# On the minimum direct gap, effective hole mass and effective electron mass of crystals that contain hafnium

For 16 crystals that contain hafnium, the minimum direct gap, effective hole mass and effective electron mass were computed with Quantum ESPRESSO using PBE. The values are collected in the table below. Relaxation of the crystal structures had been carried out with PBEsol before the present calculations. Unlike the other columns, the mean atomic mass requires no calculation, since it is fixed by the formula.

```
crystal,structure,mean atomic mass (u),minimum direct gap (eV),hole mass (mₑ),electron mass (mₑ)
CaHfMoO6,P312,46,2.88,4.453,1.74
HfGeO4,I-4m2,53,3.46,3.761,0.52
ZrHf2SiO8,I-4m2,50,4.30,2.707,0.61
ZrHfSi2O8,I-4m2,38,5.22,2.423,2.00
Hf2In2O7,C2/m,64,2.73,2.097,0.47
HfGeO4,P-42_1m,53,2.64,1.931,0.43
ZrHfGeSnO8,Pm,49,2.14,1.788,0.39
HfSiGe2O8,Cmmm,40,2.37,1.744,0.34
HfSnO4,P-4m2,60,2.13,1.722,0.30
HfSi2SnO8,Immm,40,2.60,1.607,0.35
HfSi5C6,P3m1,33,1.24,0.798,0.94
HfSnN2,Ima2,81,1.68,0.699,0.44
HfSnPb2O6,I4mm,81,2.75,0.666,0.32
ZrHfPb2O6,P4mm,78,2.68,0.589,0.33
Zr2HfSnS8,I-4,61,1.14,0.556,0.52
HfPtSi,half-Heusler,134,2.19,0.423,1.05
```

Where the minimum direct gap is larger, the effective hole mass is usually larger too. A comparison of HfSnPb2O6 with ZrHfGeSnO8 runs the other way. With 2.75 eV against 2.14 eV, the minimum direct gap of HfSnPb2O6 is larger, while its effective hole mass, 0.666 mₑ against 1.788 mₑ, is smaller.

The largest effective hole mass in the table, 4.453 mₑ, belongs to CaHfMoO6, whereas HfPtSi has the smallest, 0.423 mₑ. Averaged over the 12 crystals that contain oxygen, the effective hole mass is 2.124 mₑ, whereas the others average 0.619 mₑ.